Minimum direct gap, ionisation energy and electron affinity of sheets that contain phosphorus

This page lists the minimum direct gap, ionisation energy and electron affinity of 6 sheets that contain phosphorus. I calculated all values with r2SCAN+D3(BJ) in VASP. Before these calculations, the structures had been relaxed with PBE+D3(BJ).

```json
[
  {"crystal": "Ge2AsP", "form": "single layer", "minimum direct gap (eV)": 1.90, "ionisation energy (eV)": 5.65, "electron affinity (eV)": 3.790},
  {"crystal": "P2Se3", "form": "3 layers", "minimum direct gap (eV)": 1.95, "ionisation energy (eV)": 5.48, "electron affinity (eV)": 3.686},
  {"crystal": "ZnPS3", "form": "3 layers", "minimum direct gap (eV)": 2.80, "ionisation energy (eV)": 6.29, "electron affinity (eV)": 3.645},
  {"crystal": "SiP2", "form": "2 layers", "minimum direct gap (eV)": 1.24, "ionisation energy (eV)": 5.40, "electron affinity (eV)": 4.158},
  {"crystal": "AsP", "form": "single layer", "minimum direct gap (eV)": 0.95, "ionisation energy (eV)": 4.75, "electron affinity (eV)": 3.927},
  {"crystal": "AlB3P2N2", "form": "single layer", "minimum direct gap (eV)": 2.61, "ionisation energy (eV)": 5.47, "electron affinity (eV)": 3.520}
]
```

Sorting by ionisation energy puts the crystals roughly, but not exactly, in order of rising minimum direct gap. One case against the trend: for Ge2AsP the ionisation energy is 5.65 eV and the minimum direct gap is 1.90 eV, for AlB3P2N2 the ionisation energy is 5.47 eV and the minimum direct gap is 2.61 eV. The higher ionisation energy here comes with the smaller minimum direct gap. Of all entries, ZnPS3 has the highest ionisation energy, at 6.29 eV, and AsP has the lowest, at 4.75 eV.